Crystals that contain molybdenum and their calculated basal-plane phonon-limited resistivity at 300 K, volume per atom and electron–phonon coupling constant

The table below contains 10 crystals that contain molybdenum, together with their basal-plane phonon-limited resistivity at 300 K, volume per atom and electron–phonon coupling constant as calculated in the unnamed plane-wave code with r2SCAN.

```
crystal    structure  basal-plane phonon-limited resistivity at 300 K (μΩ cm)  volume per atom (Å³)  electron–phonon coupling λ
Mo2C           P-31m                                                    48.16                12.440                         1.0
Nb2Mo3N5       P-6m2                                                    58.95                10.391                         1.2
GaMo2C      P6_3/mmc                                                    25.11                13.236                         0.9
TaWMoAs3          R3                                                    30.19                16.554                         0.3
Nb2Mo3        I4/mmm                                                     4.99                16.477                         0.3
Mo2AsN         P-6m2                                                    40.34                12.874                         0.7
TaNb2MoC2       P3m1                                                    23.44                13.604                         0.4
Ta5Mo3        P4/mmm                                                    10.02                16.963                         0.7
Mo2P3          P-6m2                                                    16.96                15.576                         0.2
TaMoN2           P-6                                                   130.89                11.118                         0.9
```

Crystals with a larger volume per atom tend to have a lower basal-plane phonon-limited resistivity at 300 K. The tendency does not hold for every pair. For TaWMoAs3, the volume per atom is larger than for TaNb2MoC2 (16.554 Å³ and 13.604 Å³), but the basal-plane phonon-limited resistivity at 300 K is higher (30.19 μΩ cm and 23.44 μΩ cm). Among these crystals, the volume per atom of Ta5Mo3 is the largest, at 16.963 Å³. That of Nb2Mo3N5 is the smallest, at 10.391 Å³.